## Results: elastic constant C12, longitudinal speed of sound and Young's modulus of crystals that contain scandium

Listed below are 12 crystals that contain scandium and their elastic constant C12, longitudinal speed of sound and Young's modulus, each computed in SevenNet with SevenNet-0.

| crystal | structure | C12 (GPa) | longitudinal speed of sound (km/s) | Young's modulus (GPa) |
|---|---|---|---|---|
| Sc3AlN4 | R-3m | 163 | 9.26 | 275.75 |
| Sc3GaN4 | P4/mmm | 144 | 8.95 | 316.10 |
| YSc4N5 | R-3m | 124 | 8.39 | 257.99 |
| Sc3InN4 | P4/mmm | 109 | 7.91 | 266.81 |
| YScN2 | P4/nmm | 119 | 7.89 | 255.23 |
| Sc2CdO4 | spinel | 109 | 6.56 | 136.34 |
| ScNbFe4 | F-43m | 140 | 5.66 | 144.03 |
| NaMg4Sc | F-43m | 27 | 5.48 | 36.40 |
| LiScF4 | R-3m | 51 | 5.47 | 66.26 |
| ScAlIn2O4 | P-3m1 | 86 | 5.11 | 93.29 |
| ScPt3 | Cu3Au type | 146 | 3.77 | 116.67 |
| ScTlS2 | P6_3/mmc | 25 | 3.42 | 45.44 |

- Of the crystals listed, Sc3AlN4 has the highest elastic constant C12, 163 GPa, and ScTlS2 has the lowest elastic constant C12, 25 GPa.
- The elastic constants C12 roughly follow the Young's moduli, with the higher elastic constants C12 found mostly among the crystals of higher Young's modulus.
- Compare Sc3InN4 and ScPt3: the Young's modulus is higher for Sc3InN4 (266.81 GPa against 116.67 GPa), whereas the elastic constant C12 of Sc3InN4 is lower (109 GPa against 146 GPa). This does not follow the tendency.
- For the subset of 5 crystals that contain nitrogen, the average elastic constant C12 amounts to 132 GPa, whereas the other crystals average 83 GPa.